The 7 crystals of space group Pnma in the table below are compared by their refractive index, static permittivity, mean nearest-neighbour distance and minimum direct gap. Every entry is a calculated value, obtained with PBE as implemented in the unnamed plane-wave code.

| crystal | long-wavelength refractive index | static relative permittivity | mean nearest-neighbour distance (Å) | minimum direct gap (eV) |
|---|---|---|---|---|
| CaF2 | 1.550 | 13 | 2.3344 | 7.5 |
| YAlO3 | 2.029 | 18 | 1.9898 | 5.7 |
| SrF2 | 1.540 | 12 | 2.4843 | 7.0 |
| PbF2 | 1.867 | 41 | 2.4408 | 4.6 |
| CaH2 | 2.110 | 12 | 2.2912 | 3.7 |
| CdF2 | 1.745 | 12 | 2.2932 | 2.9 |
| BaF2 | 1.587 | 14 | 2.6467 | 7.0 |

Crystals with a larger mean nearest-neighbour distance tend, on the whole, to have a lower refractive index. The trend fails for PbF2 against CaF2: PbF2 leads in mean nearest-neighbour distance (2.4408 Å against 2.3344 Å), but its refractive index is higher (1.867 against 1.550).